Calculations with r2SCAN in VASP give the band gaps of the 13 crystals that contain zirconium shown in the table. All structures are those obtained by prior relaxation with PBEsol. Mean atomic mass is fixed by the formula and needs no calculation.

```
crystal              band gap (eV)  mean atomic mass (u)
ZrHfSiGeO8 (I-4m2)             5.4                  41.5
SrZrO3 (Cmcm)                  4.1                  45.4
ZrHf2O6 (P-3m1)                4.1                  60.5
ZrTiO4 (P-3m1)                 3.9                  33.8
Ba3Zr2SnO9 (P4/mmm)            3.4                  57.1
LiZr2BiO6 (Pmm2)               3.0                  49.4
ZrHfSiSnO8 (Pmmm)              2.3                  45.4
ZrHfTi2S8 (P422)               0.4                  51.8
Zr10CrSb5 (I422)               0.0                  98.3
Zr3HfSi4 (Pm)                  0.0                  70.6
ZrCo6SiGe5 (P-6m2)             0.0                  64.3
ZrSi (Pnma)                    0.0                  59.7
ZrTa2 (I4/mmm)                 0.0                 151.0
```

- The mean atomic mass of ZrHf2O6 (60.5 u) is close to that of ZrSi (59.7 u), while the band gap is 4.1 eV and 0.0 eV respectively.
- A higher mean atomic mass tends to go with a smaller band gap.
- The tendency does not hold for ZrHf2O6 and ZrHfSiSnO8: the mean atomic mass of ZrHf2O6 is higher (60.5 u against 45.4 u), while its band gap is larger (4.1 eV against 2.3 eV).
- The band gap averages 3.7 eV among the 7 crystals that contain oxygen and 0.1 eV among the rest.